For 10 crystals of space group R3m that contain selenium, I calculated the band gaps with LDA in Quantum ESPRESSO. The results are in the table below. The crystal structures had been relaxed beforehand with PBE. The mean atomic mass in the table is not a result of the calculations. It follows directly from the formula.

\begin{tabular}{lrr}
\hline
crystal & mean atomic mass (u) & band gap (eV) \\
\hline
ZnHgTeSe & 118.14 & 0.0 \\
Hg4SnTeSe4 & 136.46 & 0.0 \\
CuPb4Se4S4 & 102.81 & 0.0 \\
Zn2Cd2Te3Se & 102.17 & 0.2 \\
GeSn4Te4Se & 113.68 & 0.3 \\
ZnCdTeSe & 96.09 & 0.4 \\
Mg2Cd2Te3Se & 91.90 & 0.5 \\
Sn4SeS7 & 64.85 & 0.8 \\
TaCu3SeS3 & 68.34 & 1.8 \\
Mg2SeS & 39.91 & 2.4 \\
\hline
\end{tabular}

There is a general tendency for the band gap to be smaller where the mean atomic mass is higher. This does not hold for GeSn4Te4Se and CuPb4Se4S4. The mean atomic mass of GeSn4Te4Se is higher, at 113.68 u against 102.81 u, but its band gap is larger, at 0.3 eV against 0.0 eV. Averaged over the 4 crystals that contain sulfur, the band gap is 1.2 eV. For the remaining crystals it is 0.2 eV.

Measured band gaps are usually larger than those obtained with LDA.